## Table of minimum direct gaps for crystals that contain aluminium

This section reports the minimum direct gaps of 10 crystals that contain aluminium. The values were calculated with GPAW 26.7.0, using PBE+D3(BJ). The crystal structures used here had previously been relaxed with PBE. The column of mean atomic mass is given for reference and follows from the formula alone.

```
crystal       structure  mean atomic mass (u)  minimum direct gap (eV)
AlGa3SbAs3           Cm                  72.8                     0.17
AlInSbP            Pmm2                  73.6                     0.18
AlGaSbP            Pmm2                  62.4                     0.36
Al2Ga3Sb2As3       Imm2                  73.1                     0.37
GaAlAs2             R3m                  61.6                     0.71
AlGa3Se6             Cm                  71.0                     0.72
Al3Ga3AsP5         Pmm2                  43.3                     1.54
Al2GaP3              Cc                  36.1                     1.98
Al2InN3           P-3m1                  35.1                     2.64
AlPO4            P3_121                  20.3                     5.75
```

An inverse relation between mean atomic mass and minimum direct gap is observed: a higher mean atomic mass mostly goes with a smaller minimum direct gap. Compare AlInSbP and AlGa3SbAs3: the mean atomic mass is higher for AlInSbP (73.6 u against 72.8 u), whereas the minimum direct gap of AlInSbP is larger (0.18 eV against 0.17 eV). This does not follow the tendency. Averaged over the 7 crystals that contain gallium, the minimum direct gap is 0.84 eV. For the remaining crystals the mean is 2.86 eV.